**Maximum atomic spin moment and mean nearest-neighbour distance for a set of crystals of space group P-4m2**

The following table gives the calculated maximum atomic spin moment and mean nearest-neighbour distance for each of 10 crystals of space group P-4m2. All values were obtained with PBEsol in VASP 6.6.1.

| crystal | max. spin moment of an atom (μB) | mean nearest-neighbour distance (Å) |
|---|---|---|
| MgMn3Te4 | 4.0 | 2.6781 |
| Ca2ScMnBi4 | 3.7 | 3.0777 |
| MnFeNi3Pt3 | 3.4 | 2.5913 |
| Fe2Ni3Pt3 | 3.0 | 2.5688 |
| Mn3CuN | 2.5 | 2.0142 |
| Ca2MnFeSi2 | 2.1 | 2.5468 |
| HfVO4 | 1.0 | 1.9751 |
| HfV2GeO8 | 1.0 | 1.9041 |
| Nb2Co3Pt3 | 0.5 | 2.6500 |
| Ti3NbO8 | 0.2 | 1.9224 |

- The largest mean nearest-neighbour distance in the table belongs to Ca2ScMnBi4 (3.0777 Å), the smallest to HfV2GeO8 (1.9041 Å).
- In most cases, the crystals whose maximum atomic spin moment is larger are also those whose mean nearest-neighbour distance is larger.
- Consider, as a counterexample, Mn3CuN and Nb2Co3Pt3. The maximum atomic spin moment is 2.5 μB for Mn3CuN and 0.5 μB for Nb2Co3Pt3, whereas the mean nearest-neighbour distance is 2.0142 Å and 2.6500 Å, so the mean nearest-neighbour distance of Mn3CuN is smaller despite its larger maximum atomic spin moment.